**A table of crystals that contain germanium with their density of states near the Fermi level and formation energy**

We calculated the density of states near the Fermi level and formation energy for 17 crystals that contain germanium with LDA in CP2K. The results are given in the table.

| crystal | DOS within 0.2 eV of the Fermi level (states/eV per atom) | formation energy (eV/atom) |
|---|---|---|
| SiGe5Sn2 (R3m) | 0.03 | 0.0678 |
| Ge3Sn (P3m1) | 0.06 | 0.0614 |
| Ge2Sb2O5 (P-3m1) | 0.11 | -0.8562 |
| Ge3Pb (P3m1) | 0.12 | 0.1691 |
| Ge2C3 (R3m) | 0.13 | 0.8079 |
| Si2GeSnN4 (I-4) | 0.14 | -0.5042 |
| GeSn3C6 (R3m) | 0.15 | 1.0298 |
| Si5GeC4 (R3m) | 0.19 | 0.0037 |
| GeSeS (P3m1) | 0.21 | -0.2422 |
| Si4GeC3 (P3m1) | 0.22 | 0.0771 |
| Si2GeC (P3m1) | 0.23 | 0.3656 |
| MgSi2GeAs4 (I-4) | 0.24 | -0.0220 |
| In2GeTe4 (R3m) | 0.24 | -0.2297 |
| GeSn3C4 (Pmm2) | 0.27 | 0.7771 |
| Ni2AgGe (Heusler) | 0.56 | -0.0196 |
| CoGe (P6_3/mmc) | 0.90 | 0.2757 |
| Co2Ni2GePb (P3m1) | 0.91 | 0.1206 |

In this table, the formation energy and the density of states near the Fermi level showed no clear relation to each other. The highest density of states near the Fermi level in the table belonged to Co2Ni2GePb, at 0.91 states/eV per atom, while SiGe5Sn2 had the lowest density of states near the Fermi level, at 0.03 states/eV per atom.